## Values of longitudinal speed of sound and density calculated for crystals of three elements

Below are the longitudinal speed of sound and density of 10 crystals of three elements, obtained from PET-OMat-S calculations in UPET 0.3.1. The mean atomic mass is independent of the calculations, being determined by the formula.

| crystal | structure | longitudinal speed of sound (km/s) | mean atomic mass (u) | density (g/cm³) |
|---|---|---|---|---|
| CrRuO3 | R3c | 6.76 | 40 | 6.29 |
| Ti2AlAg | P4/mmm | 5.49 | 58 | 5.75 |
| Al2TlP3 | I-4m2 | 5.30 | 59 | 4.22 |
| AlCo4W | F-43m | 5.79 | 74 | 10.47 |
| Ta2SiGe | Pmc2_1 | 4.81 | 116 | 11.90 |
| BaClF | P4/nmm | 3.84 | 64 | 4.37 |
| Co2SiGe3 | Pn-3m | 5.22 | 61 | 6.92 |
| WSiC2 | P3m1 | 6.13 | 59 | 8.34 |
| Ru4SiGe3 | R3 | 5.36 | 81 | 9.44 |
| FeCoB2 | Pmma | 8.00 | 34 | 7.20 |

Ordered by mean atomic mass, the crystals fall roughly into the reverse order of longitudinal speed of sound. The trend does not hold for AlCo4W relative to Al2TlP3. The mean atomic mass is higher for AlCo4W (74 u) than for Al2TlP3 (59 u), while the longitudinal speed of sound is higher for AlCo4W (5.79 km/s) than for Al2TlP3 (5.30 km/s). Ru4SiGe3 and BaClF also break the trend: the mean atomic mass of Ru4SiGe3 is higher, at 81 u compared with 64 u, yet its longitudinal speed of sound is higher, at 5.36 km/s compared with 3.84 km/s. No crystal in the table exceeds FeCoB2 in longitudinal speed of sound, at 8.00 km/s, and none falls below BaClF, at 3.84 km/s.